Calculated Debye temperature, lattice parameter a and shear modulus of crystals of the Cu3Au type

The calculations covered 8 crystals of the Cu3Au type. They were done in UPET 0.3.1 with PET-OMAD-S. The table records the Debye temperature, lattice parameter a and shear modulus for each.

```
crystal  elastic Debye temperature (K)   a (Å)  shear modulus (GPa)
AgPb3                             93.9  4.7480                    8
AlPb3                            103.0  4.7972                    8
MgAu3                            184.2  4.0648                   30
AgRh3                            391.7  3.8425                   99
TiRh3                            481.5  3.7970                  131
PdRu3                            508.6  3.7889                  168
PtIr3                            405.0  3.8487                  199
RhRu3                            566.1  3.7681                  210
```

Debye temperature and lattice parameter a tended to move in opposite directions. A higher Debye temperature usually came with a smaller lattice parameter a. AlPb3 went against this. Its Debye temperature was higher than that of AgPb3 (103.0 K against 93.9 K). Yet its lattice parameter a was larger: 4.7972 Å against 4.7480 Å. Among the crystals that contain rhodium, 3 in all, the Debye temperature averaged 479.8 K. The remaining crystals averaged 258.9 K. RhRu3 had the highest Debye temperature in the table, 566.1 K. AgPb3 had the lowest, 93.9 K.